# Point defects in crystals that contain tungsten: change in volume per atom and maximum atomic spin moment

In this section we compare 11 point defects in crystals that contain tungsten. With PBE in VASP, we calculate their change in volume per atom and maximum atomic spin moment, which the table lists.

| crystal | crystal structure | defect | change in volume (%) | max. spin moment of an atom (μB) |
|---|---|---|---|---|
| ZrWN2 | P-6m2 | Mn-doped, cell of 32 atoms | 1.0 | 0.002 |
| BaCaW2O8 | I-4 | N-doped, cell of 24 atoms | 0.9 | 0.481 |
| Na2WO4 | spinel | Nb-doped, cell of 28 atoms | 0.8 | 0.184 |
| TiWCN | P3m1 | 11.1% Ta | 0.5 | 0.620 |
| TaCo6W | P-6m2 | 16.7% Ni | 0.5 | 0.444 |
| Co6WMo | P-6m2 | 16.7% Ni | 0.4 | 0.287 |
| NiWO4 | P2/c | Cr-doped, cell of 24 atoms | -0.1 | 2.729 |
| CaWO4 | I4_1/a | Nb-doped, cell of 24 atoms | -0.4 | 0.142 |
| W | bcc | 3.12% Co | -0.8 | 0.000 |
| SrCaW2O8 | I-4 | V-doped, cell of 24 atoms | -0.9 | 0.188 |
| ZnWO4 | P2/c | V-doped, cell of 24 atoms | -1.8 | 0.119 |

Of all the crystals here, Cr-doped NiWO4 shows the largest maximum atomic spin moment, at 2.729 μB, while W with 3.12% Co shows the smallest maximum atomic spin moment, at 0.000 μB. Sorting the crystals by change in volume per atom does not bring the maximum atomic spin moment into any clear order.